**Poisson's ratio and density calculated for crystals of space group P4/mmm**

Using CP2K 2026.2 with LDA, we calculated the Poisson's ratio and density of 11 crystals of space group P4/mmm. The table summarizes the values.

```
crystal	Poisson's ratio	density (g/cm³)
NiCu2Hg	0.34	12.511
CdHgTeSe	0.32	8.813
LaSnPb2	0.31	10.140
ZnSnTeSe	0.30	6.727
LaSn2Pb	0.30	9.009
MgHgTeSe	0.30	7.423
Pb2SeS	0.26	8.448
Ge2Sn2TeSe3	0.24	6.303
GeSnSe2	0.23	6.184
Ca3MgO4	0.21	3.489
ScAlN2	0.19	4.287
```

The highest Poisson's ratio in the table belongs to NiCu2Hg (0.34), and the lowest belongs to ScAlN2 (0.19). The Poisson's ratio and the density mostly move in the same direction. A crystal with a higher Poisson's ratio usually also has a higher density. Comparing ZnSnTeSe with Pb2SeS shows an exception. The Poisson's ratio of ZnSnTeSe is higher (0.30 against 0.26), while its density is lower (6.727 g/cm³ against 8.448 g/cm³).